### Calculated minimum optical phonon frequency, maximum zone-centre phonon frequency without LO shift, volume per atom and bulk modulus, crystals of space group I-4m2 that contain antimony

The table below lists the minimum optical phonon frequency, maximum zone-centre phonon frequency without LO shift, volume per atom and bulk modulus of 17 crystals of space group I-4m2 that contain antimony, all calculated with MACE-MPA-0 in MACE 0.3.16.

```
crystal,min. optical phonon at Γ (cm⁻¹),"max. phonon at Γ, no LO shift (cm⁻¹)",volume per atom (Å³),bulk modulus (GPa)
GaIn4Sb5,37,186,34.8,42
GaIn2Sb3,45,188,33.9,44
In3Sb2P,43,274,32.6,47
In3SbAs2,47,201,31.8,47
GaIn2Sb2P,51,283,30.6,50
AlIn2Sb2P,57,302,30.6,51
AlGa2Sb3,57,289,29.8,50
In3SbP2,51,298,29.6,56
AlIn2SbAs2,49,308,29.3,53
Ga3Sb2As,56,223,27.7,51
AlGa2SbAs2,64,327,25.4,59
Al3SbAs2,77,326,25.3,67
Ga2BSbAs2,57,386,21.6,64
Ag3Pd3Sb2,50,149,18.1,99
Pd3Pt3Sb2,44,165,17.0,169
SnSbO4,119,538,14.9,126
TaSi2SbO8,99,962,11.6,195
```

In most cases, a crystal with a higher maximum zone-centre phonon frequency without LO shift also showed a higher minimum optical phonon frequency. One case ran the other way: In3Sb2P, with the higher maximum zone-centre phonon frequency without LO shift (274 cm⁻¹ against 149 cm⁻¹ for Ag3Pd3Sb2), had a minimum optical phonon frequency of 43 cm⁻¹, lower than the 50 cm⁻¹ of Ag3Pd3Sb2. The comparison of AlIn2SbAs2 with Ga3Sb2As likewise gave an exception. With 308 cm⁻¹, AlIn2SbAs2 had the higher maximum zone-centre phonon frequency without LO shift (223 cm⁻¹ for Ga3Sb2As), but its minimum optical phonon frequency (49 cm⁻¹) was lower than that of Ga3Sb2As (56 cm⁻¹).